Crystals of space group P4/nbm and their density, lattice parameter a and formation energy

Listed here are 6 crystals of space group P4/nbm with their density, lattice parameter a and formation energy. The values come from calculations with PET-OMat-S, run in UPET 0.3.1.

<table>
<tr><th>crystal</th><th>density (g/cm³)</th><th>a (Å)</th><th>formation energy (eV/atom)</th></tr>
<tr><td>PtBi4</td><td>11.966</td><td>6.83</td><td>-0.1027</td></tr>
<tr><td>MnFeB</td><td>7.575</td><td>5.06</td><td>-0.3490</td></tr>
<tr><td>PtSi4</td><td>6.640</td><td>5.68</td><td>-0.1420</td></tr>
<tr><td>SrAlGaSe4</td><td>4.272</td><td>7.87</td><td>-1.1578</td></tr>
<tr><td>ZrTiS4</td><td>3.731</td><td>6.31</td><td>-1.1821</td></tr>
<tr><td>SrAlGaS4</td><td>3.051</td><td>7.54</td><td>-1.3127</td></tr>
</table>

PtBi4 shows the highest formation energy in the table (-0.1027 eV/atom), while SrAlGaS4 shows the lowest (-1.3127 eV/atom). Crystals with a higher density tend to have a higher formation energy as well. Against the trend, MnFeB combines a higher density than PtSi4 (7.575 g/cm³ versus 6.640 g/cm³) with a lower formation energy (-0.3490 eV/atom versus -0.1420 eV/atom).